Calculations with optB88-vdW in VASP gave density of states near the Fermi level and Fermi velocity for 6 crystals of three elements. The table collects the results. The crystal structures had been relaxed beforehand with PBE+D3(BJ). The column of mean atomic mass needs no calculation. The formula fixes it.

```
crystal	structure	DOS within 0.2 eV of the Fermi level (states/eV per atom)	mean atomic mass (u)	mean Fermi velocity (×10⁵ m/s)
TaSbI	P3m1	0.7	143	4.1
TaTeSe	R3m	0.8	129	2.7
ReSeS	R3m	0.7	99	3.4
NbSeS	R3m	0.9	68	2.3
YZrCl2	R3m	0.9	63	1.0
CuSnO2	P4mm	0.4	54	3.5
```

The table shows a tendency. As the Fermi velocity grows, the density of states near the Fermi level mostly falls. The tendency fails for TaSbI and CuSnO2. The Fermi velocity is 4.1 ×10⁵ m/s for TaSbI and 3.5 ×10⁵ m/s for CuSnO2. The density of states near the Fermi level is 0.7 states/eV per atom for TaSbI and 0.4 states/eV per atom for CuSnO2, so that of TaSbI is higher.